Calculated with optB88-vdW in SIESTA 5.4.2, the formation energy and mean nearest-neighbour distance of 8 crystals of four elements are collected in the table below.

<table>
<tr><th>crystal</th><th>formation energy (eV/atom)</th><th>mean nearest-neighbour distance (Å)</th></tr>
<tr><td>La2TlCdAg4 (P4/mmm)</td><td>-0.2723</td><td>3.11</td></tr>
<tr><td>TaBi2SbCl2 (P-6m2)</td><td>-0.2447</td><td>3.01</td></tr>
<tr><td>Na2LiBi3S6 (C2/m)</td><td>-0.9849</td><td>2.84</td></tr>
<tr><td>NaMn2InTe4 (I-42m)</td><td>-0.3104</td><td>2.77</td></tr>
<tr><td>BaSn3Pb2O9 (P4/mmm)</td><td>-1.8999</td><td>2.25</td></tr>
<tr><td>Rb2TaNbO6 (P4/mmm)</td><td>-2.9869</td><td>2.19</td></tr>
<tr><td>Ba2LaRuO6 (R-3)</td><td>-2.7879</td><td>2.18</td></tr>
<tr><td>ScTi2CuO6 (I-42m)</td><td>-2.9244</td><td>2.02</td></tr>
</table>

- Crystals with a larger mean nearest-neighbour distance mostly have a higher formation energy as well, though not in every case.
- Against the tendency, La2TlCdAg4 shows a larger mean nearest-neighbour distance than TaBi2SbCl2 (3.11 Å vs. 3.01 Å), while its formation energy is lower (-0.2723 eV/atom vs. -0.2447 eV/atom).
- At the top of the mean nearest-neighbour distance range sits La2TlCdAg4 with 3.11 Å. At the bottom is ScTi2CuO6 with 2.02 Å.